# Volume per atom, Debye temperature, shear modulus and Poisson's ratio of crystals of space group Amm2

The table lists the volume per atom, Debye temperature, shear modulus and Poisson's ratio of 10 crystals of space group Amm2, calculated with MACE-MPA-0 in MACE 0.3.16.

| crystal | volume per atom (Å³) | elastic Debye temperature (K) | shear modulus (GPa) | Poisson's ratio |
|---|---|---|---|---|
| VWSi3Ge | 13.6 | 585 | 143.6 | 0.208 |
| Hf4Ti4CN7 | 10.8 | 588 | 150.7 | 0.259 |
| ScNbPb2O6 | 14.5 | 333 | 44.3 | 0.294 |
| ZrHfCo4SiGe3 | 14.3 | 399 | 73.7 | 0.311 |
| CoCu | 11.4 | 391 | 62.1 | 0.321 |
| GaIn3BiAs3 | 30.9 | 170 | 14.5 | 0.344 |
| HfCd2Cu4SnS8 | 21.7 | 240 | 19.8 | 0.357 |
| Li2TaNbO6 | 14.7 | 269 | 16.6 | 0.380 |
| Ti2Co3Si3Ge | 13.1 | 352 | 36.7 | 0.393 |
| NiPtGe | 14.1 | 212 | 29.4 | 0.417 |

Of the crystals listed, GaIn3BiAs3 has the largest volume per atom, at 30.9 Å³, and Hf4Ti4CN7 the smallest, at 10.8 Å³. In most cases, a crystal with a larger volume per atom has a lower shear modulus. ZrHfCo4SiGe3 runs against this: its volume per atom is larger than that of Ti2Co3Si3Ge (14.3 Å³ against 13.1 Å³), yet its shear modulus is higher (73.7 GPa against 36.7 GPa).